Listed here are 9 crystals of the Cu3Au type that contain platinum together with their density and lattice parameter a. The values come from CHGNet 0.3.0 calculations run in the chgnet package. Unlike the other columns, the mean atomic mass is taken from the formula, not calculated.

| crystal | density (g/cm³) | a (Å) | mean atomic mass (u) |
|---|---|---|---|
| AuPt3 | 19.860 | 4.0290 | 195.6 |
| Au3Pt | 18.710 | 4.1165 | 196.5 |
| FePt3 | 18.048 | 3.8927 | 160.3 |
| VPt3 | 17.612 | 3.9145 | 159.0 |
| Pt3Sn | 17.439 | 4.0621 | 176.0 |
| PtRu3 | 14.335 | 3.8647 | 124.6 |
| Ag3Pt | 12.560 | 4.0931 | 129.7 |
| Cu3Pt | 12.343 | 3.7299 | 96.4 |
| Fe3Pt | 11.579 | 3.7325 | 90.7 |

In most cases, a crystal whose mean atomic mass is higher also has a larger lattice parameter a. The trend does not hold for AuPt3 and Ag3Pt. Although AuPt3 has a higher mean atomic mass (195.6 u versus 129.7 u), its lattice parameter a is smaller, at 4.0290 Å compared with 4.0931 Å. In the series Cu3Pt 3.7299 Å, Ag3Pt 4.0931 Å, Au3Pt 4.1165 Å, only one element changes, moving down its group, and the lattice parameter a rises at each step.